The table below lists the transverse speed of sound, formation energy and Poisson's ratio of 15 crystals of three elements, all calculated with PET-OMat-S+D3(BJ) in UPET 0.3.1.

| crystal | structure | transverse speed of sound (km/s) | formation energy (eV/atom) | Poisson's ratio |
|---|---|---|---|---|
| ZnHg2Se3 | I-4m2 | 1.52 | -0.305 | 0.355 |
| Sc5AlN6 | P2/m | 6.01 | -1.962 | 0.206 |
| Na3LiGe4 | Pnma | 1.76 | -0.217 | 0.313 |
| In8As7P | R3 | 2.06 | -0.093 | 0.299 |
| CuSi2P3 | Imm2 | 3.94 | -0.212 | 0.281 |
| ZnHgSe2 | Cm | 1.63 | -0.382 | 0.349 |
| Cs2SnBr6 | Fm-3m | 1.12 | -1.564 | 0.291 |
| Cd2AsP3 | C2 | 2.13 | -0.041 | 0.291 |
| Ga2Te2Se | Cc | 1.87 | -0.374 | 0.229 |
| LiAgCl2 | R3m | 1.10 | -1.302 | 0.429 |
| Ga3InSb4 | P-43m | 2.11 | -0.061 | 0.275 |
| In2AsP | Pmn2_1 | 2.34 | -0.173 | 0.292 |
| MgZrN2 | R-3m | 4.98 | -1.581 | 0.214 |
| SiSn3C4 | P-43m | 4.02 | 0.513 | 0.224 |
| CsCdP | P4/nmm | 1.76 | -0.354 | 0.230 |

If we compare the transverse speed of sound with the Poisson's ratio, the one generally rises as the other falls, though not in every case. The tendency does not always hold. For In2AsP the transverse speed of sound is 2.34 km/s, for CsCdP it is 1.76 km/s. The Poisson's ratio of In2AsP is 0.292, which is higher than the 0.230 of CsCdP.